**The Fermi velocity, density, volume per atom and density of states near the Fermi level of crystals that contain carbon**

We calculated the Fermi velocity, density, volume per atom and density of states near the Fermi level of 7 crystals that contain carbon with LDA in SIESTA, and the results are listed below.

\begin{tabular}{lrrrrr}
\hline
crystal & structure & mean Fermi velocity (×10⁵ m/s) & density (g/cm³) & volume per atom (Å³) & DOS within 0.2 eV of the Fermi level (states/eV per atom) \\
\hline
ZrWC2 & R-3m & 6.1 & 11.1 & 11.1 & 0.280 \\
TiWCN & P3m1 & 2.4 & 10.8 & 9.9 & 0.544 \\
ZrNbC2 & P4/mmm & 6.8 & 7.4 & 11.6 & 0.309 \\
TiMoC & R3m & 2.7 & 7.0 & 12.2 & 0.736 \\
SiC & WC type & 10.8 & 3.8 & 8.9 & 0.283 \\
Mo2SiC & R-3m & 4.1 & 7.7 & 12.5 & 0.723 \\
Mo2GeC & P-6m2 & 4.5 & 9.1 & 12.6 & 0.401 \\
\hline
\end{tabular}

Of all the crystals in the table, TiMoC has the highest density of states near the Fermi level at 0.736 states/eV per atom, while ZrWC2 has the lowest density of states near the Fermi level at 0.280 states/eV per atom. If you sort the crystals by Fermi velocity, the density of states near the Fermi level generally falls as you go, if not at every single step. Not every crystal fits, though. ZrNbC2 has a higher Fermi velocity than ZrWC2 (6.8 ×10⁵ m/s against 6.1 ×10⁵ m/s), yet a higher density of states near the Fermi level (0.309 states/eV per atom against 0.280 states/eV per atom). Keep in mind that LDA typically underestimates volumes a little, so the densities come out slightly high.